# Table of band gap and effective hole mass for crystals of two elements

Below are the band gap and effective hole mass of 6 crystals of two elements, all calculated with PBEsol+SOC using FLEUR MaX-R8.1. The crystal structures used here had been relaxed beforehand with PBEsol.

| crystal | structure | band gap (eV) | hole mass (mₑ) |
|---|---|---|---|
| SrTe | rock salt | 1.3 | 0.29 |
| Li2Te | antifluorite | 2.1 | 0.41 |
| Na2Te | antifluorite | 1.8 | 0.54 |
| Na2Se | antifluorite | 1.9 | 0.69 |
| Li2S | antifluorite | 3.2 | 0.70 |
| Li2O | antifluorite | 4.9 | 1.26 |

The effective hole mass and the band gap tend to move together in this set: crystals with a larger effective hole mass usually have a larger band gap. The tendency does not hold for Na2Te and Li2Te. With 0.54 mₑ against 0.41 mₑ, Na2Te has the larger effective hole mass, but its band gap, 1.8 eV, is smaller than that of Li2Te, 2.1 eV. Of the crystals in the table, Li2O has the largest effective hole mass, at 1.26 mₑ, and SrTe has the smallest effective hole mass, at 0.29 mₑ. I split the table into the 3 crystals that contain tellurium and the others. The mean effective hole mass is 0.41 mₑ in the first group and 0.88 mₑ in the second.